For 20 films that contain oxygen we calculated mean nearest-neighbour distance and surface energy with rigid-ion Morse, using LAMMPS, and collected the results in the table.

| crystal | crystal structure | film | mean nearest-neighbour distance (Å) | surface energy (J/m²) |
|---|---|---|---|---|
| ZrO2(110) | I4_1/amd | 7.0 Å | 2.042 | 2.67 |
| Al2O3(11-20) | R3m | 10.6 Å | 1.768 | 2.47 |
| SnO2(100) | rutile | 7.1 Å | 1.990 | 2.19 |
| MgNiO2(11-20) | R-3m | 7.4 Å | 2.045 | 2.04 |
| Mg3ZnO4(010) | C2/m | 4.5 Å | 2.056 | 2.03 |
| Si3GeO8(010) | Cmmm | 9.1 Å | 1.747 | 1.95 |
| ScAlO3(11-20) | R3m | 9.6 Å | 1.863 | 1.85 |
| MnO(110) | rock salt | 4.7 Å | 2.176 | 1.76 |
| Ge2SnO6(001) | C2/c | 5.3 Å | 1.794 | 1.72 |
| Sc2O3(100) | C2/m | 11.3 Å | 2.096 | 1.70 |
| SnSiO4(010) | P2_12_12 | 9.8 Å | 1.759 | 1.61 |
| Sc2TiSiO7(010) | Cm | 8.6 Å | 1.752 | 1.52 |
| Li2O(311) | antifluorite | 12.6 Å | 1.953 | 1.45 |
| ZrTiO4(001) | P2/c | 10.2 Å | 1.935 | 1.44 |
| SrCa3O4(11-20) | R-3m | 6.9 Å | 2.361 | 1.31 |
| MgZn2O3(11-20) | P3m1 | 9.6 Å | 1.934 | 1.28 |
| MgGeO3(0001) | R-3 | 18.3 Å | 1.881 | 1.22 |
| MgZnO2(11-20) | P-6m2 | 7.0 Å | 1.990 | 1.15 |
| ZnSnO3(0001) | R-3 | 9.5 Å | 1.989 | 0.88 |
| Cu2O(111) | Pn-3m | 12.4 Å | 1.842 | 0.73 |

Knowing the surface energy of a crystal in this table tells little about its mean nearest-neighbour distance. Of all entries, ZrO2(110) has the highest surface energy (2.67 J/m²) and Cu2O(111) the lowest surface energy (0.73 J/m²).